## Point defects in crystals that contain sulfur: outward shift of the neighbours, maximum shift of a host atom, maximum gap near the Fermi level and defect formation energy

Here are 9 point defects in crystals that contain sulfur. For each I give the outward shift of the neighbours, maximum shift of a host atom, maximum gap near the Fermi level and defect formation energy as I calculated them at the rev-vdW-DF2 level with VASP.

| crystal | crystal structure | defect | mean outward shift of neighbours (Å) | max. shift of a host atom (Å) | max. gap near the Fermi level (eV) | defect formation energy (eV) |
|---|---|---|---|---|---|---|
| GeSnSeS | Pm | Se-on-S antisite (next to 3 Sn), cell of 32 atoms | 0.084 | 0.090 | 0.54 | 0.28 |
| W2TeSe2S | P3m1 | Se vacancy (site 1 of 2), cell of 23 atoms | -0.117 | 0.146 | 0.48 | 2.98 |
| Pb2SeS | P4/nmm | Se-on-Pb antisite (next to 1 S and 5 Se), cell of 32 atoms | -0.002 | 0.320 | 0.21 | 2.24 |
| Mo2Se3S | P3m1 | S-on-Se antisite (site 1 of 3), cell of 24 atoms | -0.023 | 0.023 | 0.78 | -0.56 |
| W2TeSeS2 | P3m1 | Se-on-Te antisite, cell of 24 atoms | -0.028 | 0.028 | 0.57 | -1.03 |
| PtSnS4 | P3m1 | Pt-on-S antisite (site 4 of 4), cell of 24 atoms | -0.095 | 0.243 | 0.31 | 1.74 |
| SiS2 | Ibam | S vacancy, cell of 35 atoms | -0.041 | 0.324 | 2.51 | 2.54 |
| GaInS2 | P6_3mc | In-on-Ga antisite, cell of 32 atoms | 0.137 | 0.201 | 0.90 | 0.20 |
| Ga4Se3S | P3m1 | S-on-Se antisite (site 4 of 6), cell of 48 atoms | -0.055 | 0.055 | 0.72 | -0.35 |

I see a general trend: a larger maximum shift of a host atom usually comes with a higher defect formation energy. The Se-on-Pb antisite in Pb2SeS and the Se vacancy in W2TeSe2S don't fit the trend. Although the Se-on-Pb antisite in Pb2SeS has the larger maximum shift of a host atom (0.320 Å versus 0.146 Å), its defect formation energy is lower: 2.24 eV against 2.98 eV. The spread in maximum shift of a host atom is set by the S vacancy in SiS2, at 0.324 Å, and the S-on-Se antisite in Mo2Se3S, at 0.023 Å. For the 6 crystals that contain selenium I get a mean maximum shift of a host atom of 0.110 Å, against 0.256 Å for all the others. The defects are neutral, and their energies are for atoms exchanged with the pure elements.